Crystals that contain manganese, with mean nearest-neighbour distance, orbital moment of the most magnetic element and density of states near the Fermi level

Listed: mean nearest-neighbour distance, orbital moment of the most magnetic element and density of states near the Fermi level of 6 crystals that contain manganese, computed with PBEsol in VASP. Mean atomic masses are taken from the formulas, not from the calculations.

```
crystal            mean nearest-neighbour distance (Å)  orbital moment of the most magnetic element (μB)  DOS within 0.2 eV of the Fermi level (states/eV per atom)  mean atomic mass (u)
MnAu2Sn (Heusler)                               2.8560                                            -0.006                                                       0.31                   142
Mn2PdPt (Pmmm)                                  2.6716                                             0.010                                                       0.46                   103
Mn3ZnGe2 (P6/mmm)                               2.4613                                             0.009                                                       1.01                    63
MnGaNi2 (I4/mmm)                                2.5013                                             0.024                                                       0.46                    61
MnNi7 (Cmmm)                                    2.4487                                             0.011                                                       1.40                    58
MnNi5 (Cmmm)                                    2.4520                                             0.012                                                       1.18                    58
```

Of all entries, MnNi7 has the highest density of states near the Fermi level (1.40 states/eV per atom) and MnAu2Sn the lowest (0.31 states/eV per atom). A larger mean nearest-neighbour distance mostly goes with a lower density of states near the Fermi level here. The mean density of states near the Fermi level is 1.01 states/eV per atom for the 3 crystals that contain nickel and 0.59 states/eV per atom for all others.